**Minimum direct gaps for a set of crystals with the wurtzite structure**

Calculated minimum direct gaps are given for 6 crystals with the wurtzite structure. The calculations used PBE+D3(BJ) and were run in CP2K 2026.2. The input structures were relaxed with PBEsol prior to this work. Unlike the other columns, the mean atomic mass is obtained from the formula and not computed.

```
crystal	mean atomic mass (u)	minimum direct gap (eV)
ZnTe	96.49	1.3
SiC	20.05	4.0
ZnS	48.72	2.2
ZnSe	72.18	1.4
CuCl	49.50	0.5
AlN	20.49	4.2
```

At the upper end of the minimum direct gap range is AlN with 4.2 eV. At the lower end is CuCl with 0.5 eV. Crystals with a larger minimum direct gap tend to have a lower mean atomic mass, though not in every case. The tendency does not hold for ZnTe compared with CuCl. With a larger minimum direct gap (1.3 eV, against 0.5 eV for CuCl), ZnTe has a higher mean atomic mass, 96.49 u against 49.50 u.